The table below lists the substitution energy and distance to the site's neighbours of 13 point defects in crystals that contain silver, all calculated with PET-OMat-S in UPET 0.3.1.

| crystal | crystal structure | defect | substitution energy (eV) | mean distance to neighbours (Å) |
|---|---|---|---|---|
| AlGaAg2Se4 | I-4 | Sn-doped, cell of 32 atoms | 1.787 | 2.6718 |
| CsAgC2 | P4_2/mmc | As-doped, cell of 32 atoms | 1.467 | 1.7263 |
| KAgGeF6 | F-43m | Sb-doped, cell of 36 atoms | 1.251 | 2.0591 |
| MgAgSb | P4/nmm | Si-doped, cell of 24 atoms | 0.959 | 2.8196 |
| Li2AgSb | Cmcm | Ge-doped, cell of 32 atoms | 0.890 | 2.8306 |
| Ag | fcc | Si-doped, cell of 27 atoms | 0.580 | 2.9068 |
| Al2NiCu2Ag | P4mm | Li-doped, cell of 24 atoms | 0.330 | 2.5574 |
| LiAl2AgPd4 | R-3m | Ni-doped, cell of 32 atoms | -0.169 | 2.8068 |
| AlAgTe2 | Pm | Ni-doped, cell of 32 atoms | -0.465 | 2.5279 |
| Ag2BrCl | Imma | Pb-doped, cell of 32 atoms | -0.522 | 2.9706 |
| CuAgHgSiSe4 | I-4 | Cd-doped, cell of 32 atoms | -0.807 | 2.7229 |
| AgGaS2 | I-42d | Ti-doped, cell of 32 atoms | -0.993 | 2.3200 |
| Ag2O | CdI2 type | Cd-doped, cell of 27 atoms | -1.345 | 2.2621 |

Judging from these values, distance to the site's neighbours and substitution energy are not related in any evident manner. Here the defects carry no charge, and their energies are taken with the pure elements as the source and sink of atoms.